Computed elastic constant C33, maximum zone-centre phonon frequency without LO shift and elastic constant C13 of crystals that contain silver

The table lists elastic constant C33, maximum zone-centre phonon frequency without LO shift and elastic constant C13 for 7 crystals that contain silver. We compute every value with CHGNet 0.3.0, running the chgnet package.

| crystal | structure | C33 (GPa) | max. phonon at Γ, no LO shift (cm⁻¹) | C13 (GPa) |
|---|---|---|---|---|
| TaInAg2O5 | P4mm | 81 | 819.2 | 55 |
| InAgMo2O8 | I-4 | 66 | 795.3 | 54 |
| InAg2SbO5 | P4mm | 101 | 747.1 | 53 |
| TiAg2MoO6 | P4/mmm | 290 | 733.9 | 99 |
| Hf2AgSbO6 | R3 | 114 | 651.1 | 62 |
| AgSn2SbO6 | R3 | 102 | 578.6 | 53 |
| InAgO3 | R3m | 183 | 528.4 | 105 |

If we split the table, the 3 crystals that contain antimony average 56 GPa in elastic constant C13, while the rest average 78 GPa. Elastic constant C13 and elastic constant C33 tend to move together here: a higher elastic constant C13 usually comes with a higher elastic constant C33. One exception shows up with TaInAg2O5 and AgSn2SbO6: TaInAg2O5 has the higher elastic constant C13 (55 GPa against 53 GPa), and still its elastic constant C33 is lower, 81 GPa against 102 GPa. Keep in mind that calculations like these cannot show whether every one of these crystals can be made. Some exist only on paper.